### Calculated product of resistivity and mean free path and volume per atom of crystals that contain gold

Calculated product of resistivity and mean free path and volume per atom are given for 9 crystals that contain gold. The calculations used r2SCAN and were run in the unnamed plane-wave code. Unlike the other columns, the mean atomic mass is obtained from the formula and not computed.

```
crystal	resistivity × mean free path (×10⁻¹⁶ Ω m²)	volume per atom (Å³)	mean atomic mass (u)
CuAu (Pmma)	7.92	14.5	130
ZnAu (Pmma)	8.30	15.6	131
AuRh (P4/nmm)	9.39	15.7	150
AuPd (P4/mmm)	9.22	16.3	152
Au2Pd (I4/mmm)	11.56	16.8	167
Au3Pt (Cu3Au type)	9.70	16.9	196
AgAu (Pmma)	10.27	17.4	152
InAu2 (I4/mmm)	9.30	19.4	170
Au2Sn (I4/mmm)	11.33	20.1	171
```

Crystals with a larger product of resistivity and mean free path tend to have a larger volume per atom as well, though not in every case. A counterexample is Au2Pd against InAu2: its product of resistivity and mean free path is larger (11.56 ×10⁻¹⁶ Ω m² against 9.30 ×10⁻¹⁶ Ω m²), but its volume per atom of 16.8 Å³ is smaller than the 19.4 Å³ of InAu2. The product of resistivity and mean free path of AuRh (9.39 ×10⁻¹⁶ Ω m²) is close to that of InAu2 (9.30 ×10⁻¹⁶ Ω m²), while their volumes per atom differ markedly: 15.7 Å³ against 19.4 Å³. At the upper end of the product of resistivity and mean free path range is Au2Pd with 11.56 ×10⁻¹⁶ Ω m². At the lower end is CuAu with 7.92 ×10⁻¹⁶ Ω m².